### Calculated formation energy and band gap of crystals of space group Pnma

For this numerical experiment the formation energy and band gap of 8 crystals of space group Pnma were calculated with HSE06, using VASP, and the results are collected in the following table. No calculation was needed for the mean atomic mass, which is obtained directly from the chemical formula.

| crystal | formation energy (eV/atom) | band gap (eV) | mean atomic mass (u) |
|---|---|---|---|
| Sr3SiO | -1.370 | 0.8 | 61.4 |
| LaLuO3 | -3.659 | 6.4 | 72.4 |
| SrSnO3 | -2.318 | 3.6 | 50.9 |
| LaLuS3 | -2.348 | 3.4 | 82.0 |
| AgSbS | -0.149 | 0.9 | 87.2 |
| AlSiP3 | -0.381 | 0.9 | 29.6 |
| HfO2 | -3.619 | 4.9 | 70.2 |
| LaLuSe3 | -2.192 | 2.8 | 110.2 |

The band gap and the formation energy broadly move in opposite directions, so that crystals whose band gap is larger usually have a lower formation energy. One pair that departs from this trend is AgSbS and Sr3SiO. Although the band gap of AgSbS is larger (0.9 eV compared with 0.8 eV), its formation energy of -0.149 eV/atom is higher than the -1.370 eV/atom found for Sr3SiO. The formation energy increases steadily along LaLuO3 -3.659 eV/atom, LaLuS3 -2.348 eV/atom, LaLuSe3 -2.192 eV/atom, a series in which one element descends through its group while the rest of the formula is kept.